## Crystals that contain copper compared by volume per atom, effective electron mass and minimum direct gap

For 10 crystals that contain copper, the volume per atom, effective electron mass and minimum direct gap listed here come from calculations with r2SCAN+D3(BJ), carried out in GPAW. The mean atomic mass does not come from the calculations at all but simply from the composition in the formula.

| crystal | structure | volume per atom (Å³) | electron mass (mₑ) | minimum direct gap (eV) | mean atomic mass (u) |
|---|---|---|---|---|---|
| CuCl | zinc blende | 19.0 | 0.3 | 1.0 | 49.50 |
| InCuCl4 | C2/m | 22.6 | 0.6 | 0.9 | 53.36 |
| BaCuSF | P4/nmm | 18.7 | 0.5 | 1.9 | 62.98 |
| CuBr | rock salt | 18.9 | 0.3 | 1.8 | 71.72 |
| CuBr | zinc blende | 22.3 | 0.2 | 0.9 | 71.72 |
| BaCuSeF | P4/nmm | 20.1 | 0.4 | 1.7 | 74.71 |
| CuBiSCl2 | Cmcm | 21.4 | 0.5 | 0.8 | 75.10 |
| KCuTe | P4/nmm | 26.2 | 0.3 | 1.0 | 76.75 |
| InCuBr4 | C2/m | 26.7 | 0.4 | 0.8 | 83.00 |
| CuI | zinc blende | 27.0 | 0.2 | 1.7 | 95.22 |

As a rule, crystals with a higher mean atomic mass here also have a larger volume per atom, though the pattern is not without exceptions. BaCuSeF and InCuCl4 go against the tendency: BaCuSeF has the higher mean atomic mass of the two (74.71 u against 53.36 u), while its volume per atom is smaller (20.1 Å³ against 22.6 Å³). Going down the group for one element while the rest stays fixed pushes the volume per atom upwards without interruption: CuCl 19.0 Å³, CuBr (zinc blende) 22.3 Å³, CuI 27.0 Å³. The largest volume per atom in the table belongs to CuI, at 27.0 Å³, while BaCuSF sits at the other end with 18.7 Å³.